The table below lists the effective electron mass and minimum direct gap of 10 crystals that contain selenium, as calculated with r2SCAN+D3(BJ) in VASP. The underlying structures are those obtained from an earlier relaxation with PBEsol.

```json
[
  {"crystal": "MgZnSe2 (R3m)", "electron mass (mₑ)": 0.160, "minimum direct gap (eV)": 2.26},
  {"crystal": "MgCd2SeS2 (I-4m2)", "electron mass (mₑ)": 0.181, "minimum direct gap (eV)": 1.93},
  {"crystal": "CsInSe3 (P2_1/c)", "electron mass (mₑ)": 0.497, "minimum direct gap (eV)": 1.83},
  {"crystal": "Bi2SeCl2O (P-4m2)", "electron mass (mₑ)": 0.291, "minimum direct gap (eV)": 1.78},
  {"crystal": "MgCd5Se4S2 (P3m1)", "electron mass (mₑ)": 0.143, "minimum direct gap (eV)": 1.35},
  {"crystal": "ZnCd5Se4S2 (P3m1)", "electron mass (mₑ)": 0.120, "minimum direct gap (eV)": 1.18},
  {"crystal": "Cd5SnSe4S2 (P3m1)", "electron mass (mₑ)": 0.199, "minimum direct gap (eV)": 1.13},
  {"crystal": "Cd6TeSe5 (R3)", "electron mass (mₑ)": 0.098, "minimum direct gap (eV)": 1.09},
  {"crystal": "Al2GaInSe6 (R3)", "electron mass (mₑ)": 0.082, "minimum direct gap (eV)": 0.94},
  {"crystal": "Cd5HgSe4S2 (P3m1)", "electron mass (mₑ)": 0.082, "minimum direct gap (eV)": 0.59}
]
```

Averaged over the 6 crystals that contain cadmium, the effective electron mass is 0.137 mₑ. For the remaining crystals the average is 0.258 mₑ. A larger effective electron mass is usually accompanied by a larger minimum direct gap in this table. Not every crystal fits. Bi2SeCl2O has a larger effective electron mass than MgZnSe2 (0.291 mₑ against 0.160 mₑ), but a smaller minimum direct gap (1.78 eV against 2.26 eV).